Data for point defects in crystals that contain sulfur: distance to the site's neighbours and maximum gap near the Fermi level

For 12 point defects in crystals that contain sulfur, the distance to the site's neighbours and maximum gap near the Fermi level were calculated with PBEsol, using GPAW. The values are given in the table below.

```json
[
  {"crystal": "CuBS2", "crystal structure": "I-42d", "defect": "12.5% Si, +0.5% biaxial strain in the (001) plane", "mean distance to neighbours (Å)": 2.155, "max. gap near the Fermi level (eV)": 1.600},
  {"crystal": "ZnS", "crystal structure": "wurtzite", "defect": "12.5% Ga", "mean distance to neighbours (Å)": 2.442, "max. gap near the Fermi level (eV)": 1.553},
  {"crystal": "GeS2", "crystal structure": "–", "defect": "8.33% Ga, sheet", "mean distance to neighbours (Å)": 2.307, "max. gap near the Fermi level (eV)": 1.449},
  {"crystal": "HfS2", "crystal structure": "–", "defect": "Cl-doped, sheet, cell of 36 atoms", "mean distance to neighbours (Å)": 2.671, "max. gap near the Fermi level (eV)": 1.129},
  {"crystal": "CdS", "crystal structure": "wurtzite", "defect": "Zn-doped, cell of 36 atoms", "mean distance to neighbours (Å)": 2.351, "max. gap near the Fermi level (eV)": 1.113},
  {"crystal": "InS", "crystal structure": "–", "defect": "12.5% P, sheet", "mean distance to neighbours (Å)": 2.483, "max. gap near the Fermi level (eV)": 1.094},
  {"crystal": "Zn2CdSeS2", "crystal structure": "P3m1", "defect": "Li-doped, cell of 24 atoms", "mean distance to neighbours (Å)": 2.416, "max. gap near the Fermi level (eV)": 1.074},
  {"crystal": "BaS", "crystal structure": "I4/mmm", "defect": "6.25% Sb, +1% biaxial strain in the (001) plane", "mean distance to neighbours (Å)": 3.338, "max. gap near the Fermi level (eV)": 1.069},
  {"crystal": "Al2CS", "crystal structure": "R3m", "defect": "25% As", "mean distance to neighbours (Å)": 2.391, "max. gap near the Fermi level (eV)": 0.854},
  {"crystal": "Cs2S3", "crystal structure": "Cmc2_1", "defect": "5.56% As", "mean distance to neighbours (Å)": 2.187, "max. gap near the Fermi level (eV)": 0.571},
  {"crystal": "GeS", "crystal structure": "–", "defect": "12.5% Sb, sheet", "mean distance to neighbours (Å)": 2.569, "max. gap near the Fermi level (eV)": 0.554},
  {"crystal": "Li2FeP2S6", "crystal structure": "P312", "defect": "16.7% Te", "mean distance to neighbours (Å)": 2.417, "max. gap near the Fermi level (eV)": 0.317}
]
```

BaS with 6.25% Sb is found to have the largest distance to the site's neighbours in the table (3.338 Å), while CuBS2 with 12.5% Si has the smallest (2.155 Å). The values of the distance to the site's neighbours and of the maximum gap near the Fermi level show no evident relation to each other in this table. Although the distance to the site's neighbours of ZnS with 12.5% Ga (2.442 Å) is close to that of Li2FeP2S6 with 16.7% Te (2.417 Å), their maximum gap near the Fermi level differs clearly: 1.553 eV against 0.317 eV.